Crystals of space group Immm, calculated Young's modulus, density and volume per atom

All values in this table were calculated with SevenNet-l3i5, using SevenNet 0.13.0. It covers the Young's modulus, density and volume per atom of 12 crystals of space group Immm.

```
crystal,Young's modulus (GPa),density (g/cm³),volume per atom (Å³)
NiPd2Si6,37,5.33,15.24
Pb5Se4S,57,7.80,29.47
Mg2HgO3,119,7.04,11.68
ZrTi4N5,362,5.76,10.16
Mg2FeNiF8,104,3.72,11.73
Ti2NbWO8,192,5.97,11.60
Mg3ZnF8,117,3.48,11.54
AlMo3,143,8.37,15.61
LaSc2S3,94,4.43,20.28
Ti2NbN3,319,6.34,10.07
NiRu2Si6,105,5.55,14.27
Hf2SiGeO8,296,7.53,10.76
```

As a rule, where the volume per atom was larger, the Young's modulus was lower. Against the tendency, AlMo3 shows a larger volume per atom than Mg2FeNiF8 (15.61 Å³ vs. 11.73 Å³), while its Young's modulus is higher (143 GPa vs. 104 GPa). Comparing LaSc2S3 with NiPd2Si6 gave one more exception. For LaSc2S3, the volume per atom was larger (20.28 Å³ as opposed to 15.24 Å³), whereas the Young's modulus was higher (94 GPa as opposed to 37 GPa). A mean Young's modulus of 291 GPa was found for the 3 crystals that contain titanium, compared with 119 GPa for the remainder. The Young's modulus was highest for ZrTi4N5 (362 GPa) and lowest for NiPd2Si6 (37 GPa).